# Calculated density of states near the Fermi level and surface energy for films that contain silicon

Below are the density of states near the Fermi level and surface energy of 8 films that contain silicon. None of these values is measured: each was calculated with PBE, using VASP 6.6.1.

```
crystal          crystal structure    film  DOS within 0.2 eV of the Fermi level (states/eV per atom)  surface energy (J/m²)
SiGe4C3(11-20)                P3m1   8.4 Å                                                        0.3                    0.7
Si3C(100)                     Fmm2   5.1 Å                                                        0.4                    1.4
ZrHfSi4(100)                  Pmma   7.3 Å                                                        0.4                    1.5
ZnCo3Si5(11-20)               P3m1   7.6 Å                                                        0.6                    1.5
CoCuSi2(010)                Pmc2_1  11.5 Å                                                        0.5                    1.6
HfPtSi2(010)                Pmn2_1  11.5 Å                                                        0.6                    1.7
ZrPtSi2(010)                Pmn2_1  11.6 Å                                                        0.4                    1.7
VWSi4(100)                    C2/m   7.9 Å                                                        0.8                    2.3
```

The highest surface energy here is that of VWSi4(100), 2.3 J/m², and the lowest is found for SiGe4C3(11-20), 0.7 J/m². As the density of states near the Fermi level becomes higher, the surface energy mostly becomes higher too, with some exceptions. The trend does not hold everywhere. Compare ZnCo3Si5(11-20) and ZrPtSi2(010), with a density of states near the Fermi level of 0.6 states/eV per atom and 0.4 states/eV per atom respectively. Although ZnCo3Si5(11-20) has the higher density of states near the Fermi level, its surface energy of 1.5 J/m² is lower than the 1.7 J/m² found for ZrPtSi2(010).